Computed net spin moment per atom and mean nearest-neighbour distance for a set of crystals that contain molybdenum

The table lists the net spin moment per atom and mean nearest-neighbour distance of 10 crystals that contain molybdenum, which I calculated with PBEsol in VASP.

```
crystal              net moment per atom (μB)  mean nearest-neighbour distance (Å)
WMoP2O10 (P4mm)                         0.088                               1.6408
ZrTiMo2O8 (C222)                        0.283                               1.9693
Ti3CrMo2N6 (P-6)                        0.036                               1.9872
TaMoO4 (P2_1/c)                         0.469                               2.0153
TiCo8Mo3 (P-4m2)                        0.298                               2.4274
TiMoS4 (P-4m2)                          0.303                               2.4311
MnNi2Mo (Pmmm)                          0.000                               2.4621
CoNi2Mo2 (I4mm)                         0.327                               2.4970
K3Mo2Br10O (I4/mmm)                     0.188                               2.5871
CoCuPtMo9 (P4mm)                        0.039                               2.7050
```

Knowing the net spin moment per atom of a crystal here says little about its mean nearest-neighbour distance. The net spin moment per atom ranges from 0.000 μB for MnNi2Mo to 0.469 μB for TaMoO4.

These calculations do not show whether all of these crystals can be made, and some of them exist only on paper.